We now look at 7 crystals of space group P-1 that contain selenium. Their lattice parameter b and lattice parameter c, as given below, come from PET-OMAD-S calculations carried out in UPET 0.3.1. The mean atomic mass is simply worked out from the formula, so it is not a result of the calculations.

| crystal | b (Å) | mean atomic mass (u) | c (Å) |
|---|---|---|---|
| Rh2SbSe8 | 6.1105 | 87.21 | 6.2450 |
| RhSb2Se8 | 6.2468 | 88.93 | 6.5580 |
| WSnTe2Se2 | 7.6889 | 119.28 | 7.9271 |
| Tl2SnSe3 | 7.2168 | 127.40 | 7.9554 |
| Tl2SiSe3 | 6.5684 | 112.29 | 8.4724 |
| WSe3 | 6.2510 | 105.19 | 9.2362 |
| Sb4Te3Se3 | 7.1782 | 110.68 | 9.9749 |

There is a general tendency for the mean atomic mass to be higher in crystals whose lattice parameter b is larger. Compare WSnTe2Se2 with Tl2SnSe3. Although the lattice parameter b of WSnTe2Se2 (7.6889 Å) is larger than that of Tl2SnSe3 (7.2168 Å), the mean atomic mass of WSnTe2Se2 (119.28 u) is lower than that of Tl2SnSe3 (127.40 u).